The table lists the lattice parameter a and bulk modulus of 9 crystals of space group Pmm2 that contain nitrogen. We calculate all values with MACE-MPA-0 in MACE.

```
crystal     a (Å)  bulk modulus (GPa)
TiNbCN     2.7915                 275
NbVN2      2.8615                 314
HfTiNb2N4  3.0338                 300
ScInN2     3.2675                 169
AlGaPN     3.4464                 101
ZrTiCr2N4  3.0561                 210
Al2Ga2PN3  3.2700                 131
Mo2AsN     2.9063                 224
GaIn3SbN3  3.4761                  85
```

Of all the crystals here, NbVN2 shows the highest bulk modulus, at 314 GPa, while GaIn3SbN3 shows the lowest bulk modulus, at 85 GPa. Crystals with a higher bulk modulus tend to have a smaller lattice parameter a. Compared with TiNbCN, NbVN2 goes against the trend. It has a higher bulk modulus, 314 GPa instead of 275 GPa, and still its lattice parameter a of 2.8615 Å is larger than the 2.7915 Å of TiNbCN. The calculations leave open whether each crystal can be made. Some of them are known only on paper.